## Debye temperature and longitudinal speed of sound of crystals of space group R-3m

This screening covered 10 crystals of space group R-3m. Their Debye temperature and longitudinal speed of sound were computed with SevenNet-l3i5 in SevenNet and are collected in the table. The mean atomic mass is not a calculated result. It follows directly from the chemical formula.

| crystal | elastic Debye temperature (K) | longitudinal speed of sound (km/s) | mean atomic mass (u) |
|---|---|---|---|
| Pd3Bi2Se2 | 170.6 | 3.1 | 127.88 |
| InCu3O2 | 182.3 | 3.4 | 56.24 |
| VMnN2 | 614.7 | 8.1 | 33.47 |
| Ti4AlN5 | 833.0 | 9.7 | 28.85 |
| NiO | 553.2 | 6.4 | 37.35 |
| Hf2CO | 347.2 | 4.8 | 96.25 |
| InAgS2 | 182.2 | 3.7 | 71.70 |
| LiAlTe2 | 217.9 | 3.5 | 72.28 |
| KBiO2 | 282.9 | 4.0 | 70.02 |
| Mg2Pt3O8 | 289.1 | 4.5 | 58.60 |

- Sorting the table by Debye temperature shows the longitudinal speed of sound mostly increasing along with it.
- InCu3O2 goes against the trend when set beside InAgS2. Its Debye temperature is higher, 182.3 K against 182.2 K, while its longitudinal speed of sound is lower, 3.4 km/s against 3.7 km/s.
- At the two ends of the Debye temperature range stand Ti4AlN5, at the top with 833.0 K, and Pd3Bi2Se2, at the bottom with 170.6 K.